Calculated volume per atom, Poisson's ratio, Debye temperature and elastic constant C11 for crystals of space group Pm-3m that contain carbon

The table below gives the volume per atom, Poisson's ratio, Debye temperature and elastic constant C11 of 18 crystals of space group Pm-3m that contain carbon, calculated with PET-MAD-S 1.6 in UPET.

| crystal | volume per atom (Å³) | Poisson's ratio | elastic Debye temperature (K) | C11 (GPa) |
|---|---|---|---|---|
| Ta3WC4 | 10.88 | 0.2717 | 481.80 | 651.7 |
| Ti3TaC4 | 10.47 | 0.2111 | 735.18 | 539.5 |
| Ti4C3N | 10.05 | 0.2118 | 921.21 | 530.9 |
| Zr4C3N | 12.87 | 0.1969 | 689.04 | 471.4 |
| Hf4BC3 | 12.83 | 0.1858 | 502.56 | 441.9 |
| Sc4CN3 | 11.58 | 0.1792 | 862.33 | 368.5 |
| In4CN3 | 12.88 | 0.2799 | 466.78 | 270.0 |
| Sc3GaC | 17.70 | 0.1724 | 595.10 | 255.0 |
| V4C | 12.35 | 0.4590 | 249.37 | 247.7 |
| Sc3InC | 18.71 | 0.1728 | 517.58 | 212.1 |
| Sc3SnC | 18.48 | 0.1863 | 493.07 | 208.1 |
| Sc3PbC | 18.81 | 0.1969 | 409.93 | 195.4 |
| Y3PbC | 23.71 | 0.2097 | 334.80 | 164.3 |
| La3AlC | 27.73 | 0.2357 | 303.05 | 130.2 |
| La3InC | 28.23 | 0.2709 | 264.70 | 126.3 |
| La3TlC | 28.19 | 0.2264 | 256.51 | 125.7 |
| La3PbC | 28.16 | 0.2462 | 249.86 | 122.9 |
| Ca3TeC | 24.90 | 0.1870 | 390.06 | 112.0 |

Of all the crystals listed, La3InC has the largest volume per atom (28.23 Å³) and Ti4C3N the smallest (10.05 Å³). Here elastic constant C11 and volume per atom tend to go in opposite directions: where the elastic constant C11 is higher, the volume per atom is mostly smaller. A counterexample is La3InC, which has a higher elastic constant C11 than Ca3TeC (126.3 GPa against 112.0 GPa) and still a volume per atom that is larger (28.23 Å³ against 24.90 Å³).